Calculated minimum direct gap and electron affinity of films with (010) faces

This table covers 7 films with (010) faces. For each, it gives the minimum direct gap and electron affinity. We calculated them with WC in SIESTA. The geometries come from an earlier relaxation with r2SCAN.

```
crystal,crystal structure,film,minimum direct gap (eV),electron affinity (eV)
Na5LiC6(010),Imm2,18.2 Å,3.297,1.191
CuPbAsO4(010),P-1,11.4 Å,2.097,3.533
Ge2Sb2Te5(010),Cm,12.0 Å,0.615,4.013
AlGaInAs3(010),Imm2,4.1 Å,1.529,3.681
ZnSnAsP(010),Cc,4.1 Å,1.332,4.152
Sn2Te5(010),C2/m,8.6 Å,0.697,4.030
Li2TiO3(010),C2/c,4.3 Å,2.130,3.749
```

The minimum direct gap ranges from 0.615 eV for Ge2Sb2Te5(010) to 3.297 eV for Na5LiC6(010). Crystals with a larger minimum direct gap mostly have a smaller electron affinity. An exception is ZnSnAsP(010). Its minimum direct gap of 1.332 eV is larger than the 0.615 eV of Ge2Sb2Te5(010). Its electron affinity of 4.152 eV is larger than the 4.013 eV of Ge2Sb2Te5(010).